**Computed bulk modulus, elastic constant C11, longitudinal speed of sound and transverse speed of sound for crystals that contain titanium**

The following table summarizes the bulk modulus, elastic constant C11, longitudinal speed of sound and transverse speed of sound of 10 crystals that contain titanium, as calculated with the unnamed code at the r2SCAN level.

| crystal | structure | bulk modulus (GPa) | C11 (GPa) | longitudinal speed of sound (km/s) | transverse speed of sound (km/s) |
|---|---|---|---|---|---|
| TiAs | rock salt | 124.8 | 291.9 | 6.14 | 3.52 |
| Ti3Co4Cu | R-3m | 201.8 | 309.1 | 5.90 | 2.47 |
| Ti3Ru2 | I4/mmm | 195.9 | 398.3 | 6.56 | 3.65 |
| TiCo2Sn | Heusler | 171.6 | 259.3 | 5.88 | 3.28 |
| TiZn3 | Cu3Au type | 112.9 | 136.9 | 5.01 | 2.58 |
| ZrHfTiGeO8 | I-4 | 225.8 | 410.0 | 6.65 | 2.88 |
| TiC | zinc blende | 173.2 | 208.4 | 7.88 | 3.51 |
| TiAlRuW | F-43m | 208.2 | 253.7 | 5.33 | 2.44 |
| TiVCN | P3m1 | 295.7 | 561.9 | 9.41 | 5.18 |
| ZrHfTi2N4 | P4mm | 264.2 | 498.8 | 7.76 | 4.55 |

The lowest elastic constant C11 is obtained for TiZn3, with 136.9 GPa, and the highest for TiVCN, with 561.9 GPa. In most cases, the bulk modulus is higher where the elastic constant C11 is higher. This tendency does not hold for TiAs and TiC. Although TiAs has the higher elastic constant C11 of the two (291.9 GPa against 208.4 GPa), its bulk modulus, 124.8 GPa, is lower than that of TiC, 173.2 GPa.